Overview of volume per atom, density and band gap in crystals that contain bromine

This table collects calculated volume per atom, density and band gap for 8 crystals that contain bromine, obtained with PBE+D3 in CP2K.

| crystal | structure | volume per atom (Å³) | density (g/cm³) | band gap (eV) |
|---|---|---|---|---|
| Cu2BrN | C2 | 17.60 | 5.21 | 0.000 |
| MgCuPBr | P4/mmm | 18.78 | 4.39 | 0.000 |
| Cs2GeSnBr6 | P4/mmm | 37.27 | 4.17 | 0.263 |
| K2SnBr6 | P4/mnc | 33.79 | 3.69 | 1.136 |
| BiSBr | Pnma | 28.09 | 6.32 | 1.780 |
| SrIBr | P4/nmm | 38.54 | 4.23 | 2.980 |
| CaBr2 | fluorite | 30.43 | 3.64 | 3.884 |
| BaIBr | half-Heusler | 43.24 | 4.41 | 4.130 |

Most crystals with a larger band gap also show a larger volume per atom, although the pattern is not strict. BiSBr has a larger band gap than Cs2GeSnBr6 (1.780 eV against 0.263 eV), yet its volume per atom is smaller: 28.09 Å³ against 37.27 Å³.